Single layers and their band gap and in-plane Young's modulus

So what's in the table: 9 single layers, with band gap and in-plane Young's modulus for each, worked out using LDA in the unnamed plane-wave code.

```
crystal,band gap (eV),in-plane Young's modulus (N/m)
TaSeS,0.0,103
ZrSnTe4,0.0,29
NiBr2,0.3,52
SnSe2,0.7,63
WTe2,1.2,99
WO2,1.4,253
WSe2,1.7,130
MoSeS,1.8,128
WSeS,1.8,141
```

- The 4 crystals that contain tungsten have a mean band gap of 1.5 eV, the rest 0.6 eV.
- In most cases, a crystal with a larger band gap also has a higher in-plane Young's modulus.
- It doesn't hold for MoSeS compared with WO2. Its band gap is larger (1.8 eV against 1.4 eV), yet its in-plane Young's modulus, at 128 N/m, is lower than that of WO2, at 253 N/m.
- Compare SnSe2 with TaSeS as well: SnSe2 has a larger band gap, 0.7 eV against 0.0 eV, and still its in-plane Young's modulus of 63 N/m is lower than the 103 N/m we get for TaSeS.